### Calculated defect formation energy and maximum gap near the Fermi level across point defects in crystals that contain molybdenum

The table below collects the calculated defect formation energy and maximum gap near the Fermi level of 17 point defects in crystals that contain molybdenum, obtained with r2SCAN+D3(BJ) in GPAW 26.7.0.

| crystal | crystal structure | defect | defect formation energy (eV) | max. gap near the Fermi level (eV) |
|---|---|---|---|---|
| WMoTeS3 | P3m1 | S-on-Te antisite, cell of 24 atoms | -1.594 | 0.612 |
| WMoSeS3 | P3m1 | S-on-Se antisite, cell of 24 atoms | -0.540 | 0.999 |
| WMo3S8 | Pmm2 | W-on-Mo antisite (site 1 of 3), cell of 24 atoms | 0.160 | 0.983 |
| Mo4Se3S5 | Cm | Se-on-S antisite (site 4 of 5), cell of 24 atoms | 0.451 | 0.927 |
| Mo4Se5S3 | Cm | Se-on-S antisite (site 1 of 3), cell of 24 atoms | 0.474 | 0.928 |
| WMo3SeS7 | Cm | Se-on-S antisite (site 7 of 7), cell of 24 atoms | 0.540 | 0.954 |
| Mo4Te3S5 | Cm | Te-on-S antisite (site 5 of 5), cell of 24 atoms | 1.113 | 0.811 |
| WMoS4 | Pmma | Cu interstitial, cell of 25 atoms | 1.556 | 0.656 |
| Mo2TeSe3 | P3m1 | Te vacancy, cell of 23 atoms | 2.333 | 0.339 |
| Mo2SeS3 | Pmm2 | Se interstitial, cell of 25 atoms | 2.883 | 0.339 |
| Mo2Se3S | P-6m2 | Se vacancy (site 2 of 3), cell of 35 atoms | 3.027 | 0.232 |
| W2MoTeS5 | Cm | S vacancy (site 1 of 5), cell of 26 atoms | 3.272 | 0.430 |
| WMoSe2S2 | Pm | S vacancy (site 2 of 4), cell of 23 atoms | 3.632 | 0.547 |
| Mo3TeSeS4 | Cm | Te interstitial, cell of 28 atoms | 4.859 | 0.655 |
| WMoSe4 | P-6m2 | Se-on-W antisite, cell of 24 atoms | 5.196 | 0.362 |
| MoSeS | P-3m1 | Se-on-Mo antisite, cell of 24 atoms | 6.006 | 0.422 |
| W3MoS8 | Pmm2 | S-on-W antisite (site 1 of 3), cell of 24 atoms | 6.193 | 0.455 |

- Broadly, the defect formation energy and the maximum gap near the Fermi level move in opposite directions, with some exceptions.
- Against this tendency, the S-on-W antisite in W3MoS8 has a higher defect formation energy than the Se vacancy in Mo2Se3S (6.193 eV against 3.027 eV) but a larger maximum gap near the Fermi level (0.455 eV against 0.232 eV).
- A further exception is found for the Se-on-S antisite in WMo3SeS7 and the S-on-Te antisite in WMoTeS3. The Se-on-S antisite in WMo3SeS7 has the higher defect formation energy (0.540 eV against -1.594 eV), yet its maximum gap near the Fermi level of 0.954 eV is larger than the 0.612 eV of the S-on-Te antisite in WMoTeS3.

All defects considered here are neutral, with energies given for atoms exchanged with the pure elements.